These are calculated values, not measured ones: densities of states near the Fermi level for 12 crystals that contain cobalt, computed with RPBE using GPAW. The crystal structures were relaxed with PBE beforehand, and these calculations use those geometries. The mean atomic mass column needs no calculation, since it is fixed by the formula.

<table>
<tr><th>crystal</th><th>structure</th><th>mean atomic mass (u)</th><th>DOS within 0.2 eV of the Fermi level (states/eV per atom)</th></tr>
<tr><td>Fe2Co3Au3</td><td>P-4m2</td><td>109.9</td><td>0.800</td></tr>
<tr><td>CoCu2Pt</td><td>Cmmm</td><td>95.3</td><td>1.059</td></tr>
<tr><td>Fe5Co3Pt2</td><td>R-3m</td><td>84.6</td><td>1.143</td></tr>
<tr><td>Fe4Co3Pt</td><td>P4/mmm</td><td>74.4</td><td>0.848</td></tr>
<tr><td>TiAl2Co2W</td><td>Imm2</td><td>67.3</td><td>1.236</td></tr>
<tr><td>Co2RuSi</td><td>Heusler</td><td>61.8</td><td>1.022</td></tr>
<tr><td>Al4CoAgRu2</td><td>R-3m</td><td>59.6</td><td>0.420</td></tr>
<tr><td>La2CoNiS6</td><td>R-3</td><td>58.8</td><td>0.525</td></tr>
<tr><td>Fe2Co3Ni3</td><td>P-4m2</td><td>58.1</td><td>0.760</td></tr>
<tr><td>VCo2Si</td><td>Heusler</td><td>49.2</td><td>0.797</td></tr>
<tr><td>YCoC2</td><td>Amm2</td><td>43.0</td><td>0.398</td></tr>
<tr><td>Co2NiSi6</td><td>Immm</td><td>38.3</td><td>0.221</td></tr>
</table>

There is a tendency for the density of states near the Fermi level to be higher where the mean atomic mass is higher. The trend breaks for Fe2Co3Au3 and TiAl2Co2W. Although Fe2Co3Au3 has the higher mean atomic mass of the two (109.9 u and 67.3 u), its density of states near the Fermi level is lower, at 0.800 states/eV per atom against 1.236 states/eV per atom. The mean density of states near the Fermi level is 0.502 states/eV per atom among the 3 crystals that contain nickel and 0.858 states/eV per atom among the others. Keep in mind that these calculations say nothing about whether each crystal can be made. Some of them exist only on paper.